The table lists density of states near the Fermi level and distance to the site's neighbours for 11 antimony-doped crystals, calculated with rVV10 in the unnamed code.

| crystal | crystal structure | defect | DOS within 0.4 eV of the Fermi level (states/eV per atom) | mean distance to neighbours (Å) |
|---|---|---|---|---|
| Ta2MoTe2Se4 | P3m1 | Sb-doped, cell of 36 atoms | 0.64 | 2.82 |
| TaSe2 | R3m | Sb-doped, cell of 24 atoms | 0.61 | 2.86 |
| NbS2 | CdI2 type | Sb-doped, cell of 27 atoms | 0.49 | 2.58 |
| NbWSe3S | Pmm2 | Sb-doped, cell of 24 atoms | 0.43 | 2.70 |
| VWTe2Se2 | P-6m2 | Sb-doped, cell of 24 atoms | 0.42 | 2.81 |
| TiS2 | CdI2 type | Sb-doped, cell of 27 atoms | 0.40 | 2.90 |
| Pt5Te2Se8 | C2/m | Sb-doped, cell of 30 atoms | 0.31 | 2.69 |
| PtSnSe4 | P-3m1 | Sb-doped, cell of 24 atoms | 0.28 | 2.84 |
| NbSnSeS3 | Cm | Sb-doped, cell of 36 atoms | 0.28 | 2.50 |
| Hf2TaSnS8 | P3m1 | Sb-doped, cell of 48 atoms | 0.22 | 2.63 |
| CdSnTeSe | R3m | Sb-doped, cell of 28 atoms | 0.21 | 3.08 |

At 0.64 states/eV per atom, the density of states near the Fermi level of Sb-doped Ta2MoTe2Se4 is the highest density of states near the Fermi level in the table. At 0.21 states/eV per atom, that of Sb-doped CdSnTeSe is the lowest density of states near the Fermi level. The distance to the site's neighbours does not follow the density of states near the Fermi level in any clear way here. Averaged over the 4 crystals that contain tin, the density of states near the Fermi level is 0.25 states/eV per atom. Over the others it is 0.47 states/eV per atom.